**Computed mean nearest-neighbour distance, density of states near the Fermi level and work function of films with (100) faces that contain tellurium**

The table lists the mean nearest-neighbour distance, density of states near the Fermi level and work function of 9 films with (100) faces that contain tellurium. All values were calculated with PBEsol in the unnamed plane-wave code.

```
crystal            crystal structure                     film  mean nearest-neighbour distance (Å)  DOS within 0.2 eV of the Fermi level (states/eV per atom)  work function (eV)
La4InTe3(100)                 I4/mmm                   16.0 Å                                3.155                                                       0.48               3.187
La2SbTe3(100)                 P4/nmm                   11.1 Å                                3.143                                                       0.46               4.518
InPb4Te5(100)                 I4/mmm                    9.0 Å                                3.008                                                       0.12               4.057
Hf5Si2Ge3Te5(100)                  –  10 Å, Si at the surface                                2.778                                                       0.34               4.428
PtSnTe4(100)                    C2/m                   21.9 Å                                2.752                                                       0.41               4.569
Sc5GeTe4(100)                   I4/m                   18.2 Å                                2.737                                                       0.56               3.334
Cu3SbTe4(100)                  I-42m                    6.0 Å                                2.575                                                       0.49               4.938
Mn4P3Te(100)                       –  10 Å, Te at the surface                                2.312                                                       0.76               4.496
MnCoTeC(100)                  Pmn2_1                    8.8 Å                                2.012                                                       0.75               4.608
```

At the two ends of the range of density of states near the Fermi level stood Mn4P3Te(100) with 0.76 states/eV per atom and InPb4Te5(100) with 0.12 states/eV per atom. Where the mean nearest-neighbour distance was larger, the density of states near the Fermi level was mostly lower. La4InTe3(100) and Hf5Si2Ge3Te5(100) did not fit this. The mean nearest-neighbour distance of La4InTe3(100) was larger (3.155 Å against 2.778 Å), but its density of states near the Fermi level, 0.48 states/eV per atom, was higher than the 0.34 states/eV per atom of Hf5Si2Ge3Te5(100).